The following table holds the lattice parameter c and formation energy of 6 crystals of space group Pmc2_1 that contain phosphorus. All values come from calculations with MACE-MPA-0 in MACE.

| crystal | c (Å) | formation energy (eV/atom) |
|---|---|---|
| AlBPN | 4.9195 | -0.57 |
| GaBPN | 5.0662 | -0.24 |
| InBPN | 5.1343 | -0.11 |
| Ru2AsP | 5.6488 | -0.40 |
| Ga2AsP | 6.5296 | -0.39 |
| Ta2NbP3 | 6.8363 | -0.55 |

In this table the lattice parameter c and the formation energy show no clear relation. The formation energy is highest for InBPN, at -0.11 eV/atom, and lowest for AlBPN, at -0.57 eV/atom.